**Tabulated lattice parameter a, Poisson's ratio and shear modulus for crystals of space group P-43m**

In the table that follows, 11 crystals of space group P-43m are listed together with their lattice parameter a, Poisson's ratio and shear modulus, as calculated with HSE06 in the unnamed code.

| crystal | a (Å) | Poisson's ratio | shear modulus (GPa) |
|---|---|---|---|
| ZrTi3Ni4Ge4 | 5.67 | 0.26 | 93 |
| In3BN4 | 4.63 | 0.29 | 89 |
| BeCu3S4 | 5.11 | 0.33 | 33 |
| Zn3GaN4 | 4.55 | 0.39 | 36 |
| MgBe7C4 | 4.48 | 0.18 | 153 |
| Ti4Ni3PtGe4 | 5.69 | 0.28 | 87 |
| Sc3AlN4 | 4.74 | 0.35 | 56 |
| Zr3TiNi4Ge4 | 5.79 | 0.25 | 91 |
| BeCu3Te4 | 5.80 | 0.40 | 12 |
| ScAl3N4 | 4.49 | 0.30 | 89 |
| Ti4NiPt3Ge4 | 5.85 | 0.30 | 77 |

Crystals with a higher shear modulus tend to have a lower Poisson's ratio. Comparison of ScAl3N4 with Ti4Ni3PtGe4 shows a departure from this pattern. The shear modulus of ScAl3N4 is higher (89 GPa compared with 87 GPa), whereas its Poisson's ratio is higher (0.30 compared with 0.28). The values of the shear modulus extend from 12 GPa, obtained for BeCu3Te4, up to 153 GPa, obtained for MgBe7C4.